This table covers 7 crystals of space group I-42d that contain phosphorus. For each crystal it gives the lattice parameter c and volume per atom. The values come from calculations with SevenNet-l3i5 in SevenNet.

```
crystal  c (Å)  volume per atom (Å³)
MgSiP2   10.30                 21.22
CuGeP2   10.70                 19.15
MgGeP2   10.74                 22.58
ZnGeP2   10.86                 20.52
CdGeP2   10.93                 23.17
Ga2AsP   11.22                 22.14
GaInP2   11.41                 23.51
```

The lattice parameter c ranges from 10.30 Å for MgSiP2 to 11.41 Å for GaInP2. As a rule, a larger lattice parameter c goes with a larger volume per atom in this table. The tendency does not hold for CuGeP2 and MgSiP2. The lattice parameter c of CuGeP2 is 10.70 Å, that of MgSiP2 is 10.30 Å. The volume per atom of CuGeP2 is 19.15 Å³, that of MgSiP2 is 21.22 Å³, so it is smaller for CuGeP2.